For 14 crystals of space group P4_2/mnm, we calculated the mean nearest-neighbour distance, density and band gap with LDA, using VASP. The results are collected in the table below. Unlike the other columns, the mean atomic mass is fixed by the formula and was not calculated.

| crystal | mean atomic mass (u) | mean nearest-neighbour distance (Å) | density (g/cm³) | band gap (eV) |
|---|---|---|---|---|
| SiC | 20.0 | 1.85 | 3.125 | 1.9 |
| VO2 | 27.6 | 1.88 | 4.921 | 0.0 |
| MoO2 | 42.6 | 1.94 | 6.669 | 0.0 |
| MgO | 20.2 | 1.93 | 2.783 | 3.5 |
| MgS | 28.2 | 2.41 | 2.047 | 3.3 |
| In3Co | 100.8 | 2.56 | 8.617 | 0.0 |
| CuO | 39.8 | 1.88 | 5.875 | 0.0 |
| BeO | 12.5 | 1.60 | 2.984 | 7.4 |
| In3Ir | 134.2 | 2.64 | 10.326 | 0.0 |
| ZnO | 40.7 | 1.92 | 5.647 | 0.8 |
| NbO2 | 41.6 | 2.00 | 6.043 | 0.0 |
| BiO2 | 80.3 | 2.21 | 8.815 | 0.0 |
| SnO2 | 50.2 | 2.05 | 6.993 | 1.1 |
| In3Au | 135.4 | 2.70 | 8.947 | 0.0 |

Crystals with a higher mean atomic mass tend to have a higher density as well, although the trend is not strict. An example that departs from the trend is MgS. Its mean atomic mass of 28.2 u lies above the 20.0 u of SiC, yet its density is lower: 2.047 g/cm³ against 3.125 g/cm³. Density is the mean atomic mass divided by the volume per atom. Compared with SiC, MgS has the heavier atoms but also the larger volume per atom, 22.9 Å³ against 10.7 Å³. The larger volume is what makes MgS the less dense crystal. Averaged over the 3 crystals that contain indium, the density is 9.297 g/cm³. For the remaining crystals, the average is 5.082 g/cm³.